### Mean nearest-neighbour distance, surface energy and density of states near the Fermi level of films with (110) faces that contain molybdenum

Given below: mean nearest-neighbour distance, surface energy and density of states near the Fermi level of 9 films with (110) faces that contain molybdenum. All values were calculated with r2SCAN, using the unnamed plane-wave code.

| crystal | crystal structure | film | mean nearest-neighbour distance (Å) | surface energy (J/m²) | DOS within 0.2 eV of the Fermi level (states/eV per atom) |
|---|---|---|---|---|---|
| Ta3WMo2(110) | P4/mmm | 4.5 Å | 2.6585 | 2.99 | 1.14 |
| Ru2Mo(110) | C2/m | 7.8 Å | 2.5080 | 3.10 | 0.93 |
| Mo(110) | bcc | 6.7 Å | 2.6616 | 3.16 | 0.91 |
| TiMo6(110) | C2/m | 8.6 Å | 2.5778 | 3.21 | 0.86 |
| MoSiGe(110) | I4mm | 4.6 Å | 2.5065 | 1.96 | 0.63 |
| MoAs2(110) | C2/m | 12.1 Å | 2.5328 | 1.12 | 0.55 |
| WMoN(110) | Imma | 7.5 Å | 2.0246 | 2.86 | 0.54 |
| WMoN2(110) | Pmm2 | 5.0 Å | 2.0654 | 1.92 | 0.51 |
| TaMoN(110) | P4/nmm | 8.7 Å | 2.1482 | 2.57 | 0.42 |

In most cases, the crystal with the higher density of states near the Fermi level also has the larger mean nearest-neighbour distance. This does not hold for Ru2Mo(110) and TiMo6(110). The density of states near the Fermi level of Ru2Mo(110), 0.93 states/eV per atom, exceeds the 0.86 states/eV per atom of TiMo6(110), but the mean nearest-neighbour distance of Ru2Mo(110) is smaller: 2.5080 Å against 2.5778 Å. The tendency fails for WMoN(110) and TaMoN(110) too: with 0.54 states/eV per atom against 0.42 states/eV per atom, WMoN(110) has the higher density of states near the Fermi level, but with 2.0246 Å against 2.1482 Å, its mean nearest-neighbour distance is smaller than that of TaMoN(110).